Computed density, Debye temperature and longitudinal speed of sound for crystals that contain ruthenium

For 14 crystals that contain ruthenium, the density, Debye temperature and longitudinal speed of sound were computed with PBEsol using the unnamed plane-wave code, and the results are given in the table.

```
crystal           structure  density (g/cm³)  elastic Debye temperature (K)  longitudinal speed of sound (km/s)
In3Ru2Pb               Fmmm              9.8                          282.8                                4.30
TiAgRuW                P4mm             11.8                          326.0                                4.85
CuAgRu                 P3m1             10.9                          333.3                                5.03
Ta2NbRu3             P4/mmm             13.5                          329.3                                5.13
NbAlPtRu               P4mm             11.8                          375.9                                5.43
HfPdRuSi2             I-4m2              9.7                          406.7                                5.73
TiRuPb2O6            P4/mmm              9.1                          431.1                                5.78
TaAlRu2             Heusler             11.9                          471.0                                6.16
Zr2RuN             P6_3/mmc              8.4                          433.2                                6.17
BaRuO3     cubic perovskite              7.6                          493.9                                6.22
Al2CuRu              P4/mmm              7.0                          510.1                                6.50
Ru3WO8                 Immm              8.0                          515.5                                7.02
IrRu3O8                Immm              8.3                          535.1                                7.13
Zr3RuN4              I4/mmm              7.9                          563.9                                7.35
```

In most cases, a crystal with a higher density than another has the lower longitudinal speed of sound of the two. The tendency does not hold for TaAlRu2 and In3Ru2Pb: TaAlRu2 has the higher density of the two, 11.9 g/cm³ against 9.8 g/cm³, but its longitudinal speed of sound, 6.16 km/s, is higher than that of In3Ru2Pb, 4.30 km/s.